# Tabulated mean nearest-neighbour distance, density and maximum atomic spin moment for crystals that contain silicon

In the table that follows, 8 crystals that contain silicon are listed together with their mean nearest-neighbour distance, density and maximum atomic spin moment, as calculated with PBEsol in VASP 6.6.1. Unlike the other quantities, the mean atomic mass follows from the formula and is not a calculated result.

| crystal | structure | mean nearest-neighbour distance (Å) | mean atomic mass (u) | density (g/cm³) | max. spin moment of an atom (μB) |
|---|---|---|---|---|---|
| CeRuSi | P4/nmm | 2.61 | 90 | 7.780 | 0.317 |
| CeSi | Pnma | 2.72 | 84 | 6.272 | 0.440 |
| CuSi2SnO6 | C2/c | 1.71 | 33 | 4.346 | 0.606 |
| ZrVCoSi2 | I-4m2 | 2.44 | 51 | 5.957 | 0.876 |
| FeSi | rock salt | 2.32 | 42 | 5.570 | 1.147 |
| Fe4Si3Sn | R3 | 2.33 | 53 | 7.332 | 1.370 |
| Fe6SiGe2 | P-62m | 2.36 | 56 | 7.991 | 2.256 |
| MnAg2Si | Heusler | 2.72 | 75 | 8.045 | 3.787 |

The mean atomic mass tends to be higher where the mean nearest-neighbour distance is larger. The tendency does not hold for MnAg2Si and CeRuSi. Here MnAg2Si has the larger mean nearest-neighbour distance (2.72 Å, against 2.61 Å for CeRuSi), but its mean atomic mass, 75 u, is lower than the 90 u found for CeRuSi.